### Outward shift of the neighbours, gap between filled and empty levels, maximum shift of a host atom and defect formation energy for point defects in crystals that contain zinc

The data set covers 15 point defects in crystals that contain zinc. For each crystal it gives outward shift of the neighbours, gap between filled and empty levels, maximum shift of a host atom and defect formation energy, calculated with PBEsol using VASP 6.6.1.

| crystal | crystal structure | defect | mean outward shift of neighbours (Å) | gap between filled and empty levels (eV) | max. shift of a host atom (Å) | defect formation energy (eV) |
|---|---|---|---|---|---|---|
| Mg2Zn3S5 | R3m | Mg-on-Zn antisite (site 3 of 3), cell of 30 atoms | 0.09 | 2.4 | 0.09 | -1.18 |
| MgZn2Cd2S5 | R3m | Zn-on-Cd antisite (site 2 of 2), cell of 30 atoms | -0.16 | 1.5 | 0.16 | -0.45 |
| CaZn2P2 | P-3m1 | Ca-on-Zn antisite, cell of 30 atoms | 0.17 | 0.8 | 0.19 | -0.18 |
| ZnCd2SeS2 | P3m1 | Se vacancy (site 2 of 2), cell of 35 atoms | -0.38 | 1.0 | 0.60 | 1.99 |
| Mg4ZnCdAs4 | P1 | As vacancy (next to 1 Cd, 4 Mg and 2 Zn), cell of 29 atoms | -0.11 | 0.0 | 0.75 | 2.15 |
| Zn4CdTe4Se | R3m | Zn vacancy (site 1 of 4), cell of 29 atoms | -0.17 | 0.0 | 0.20 | 2.23 |
| MgZn2CdO4 | Pm | Cd-on-Mg antisite, cell of 32 atoms | 0.19 | 0.5 | 0.22 | 3.34 |
| Zn2CdHgS4 | P3m1 | Zn vacancy (site 1 of 2), +2.4% biaxial strain in the (0001) plane, cell of 31 atoms | 0.01 | 0.0 | 0.25 | 3.69 |
| MgZn4SeS4 | R3m | S vacancy (site 4 of 4), cell of 29 atoms | -0.22 | 1.5 | 0.57 | 3.78 |
| Zn2Sn3O8 | P6_3mc | O vacancy (next to 3 Sn), cell of 25 atoms | -0.05 | 0.7 | 0.08 | 3.85 |
| Zn3BeS4 | R3m | Zn vacancy (site 2 of 3), cell of 31 atoms | -0.11 | 0.0 | 0.12 | 3.85 |
| Mg2Zn3O5 | R3m | O vacancy (site 2 of 5), cell of 29 atoms | -0.20 | 1.5 | 0.29 | 3.85 |
| Zn4CdS5 | R3m | Zn vacancy (site 4 of 4), cell of 29 atoms | -0.04 | 0.0 | 0.10 | 4.16 |
| MgZnO2 | C2 | O vacancy (next to 2 Mg and 2 Zn), cell of 35 atoms | -0.08 | 1.6 | 0.20 | 4.86 |
| MgZnAl4O8 | F-43m | O vacancy (next to 3 Al and 1 Zn), cell of 27 atoms | -0.09 | 2.6 | 0.46 | 5.86 |

The 8 crystals that contain magnesium have a mean gap between filled and empty levels of 1.4 eV. The others have a mean of 0.4 eV. In this table, gap between filled and empty levels and outward shift of the neighbours show no clear relation.

The defects carry no charge. Atoms added or removed are taken from or given to the pure elements.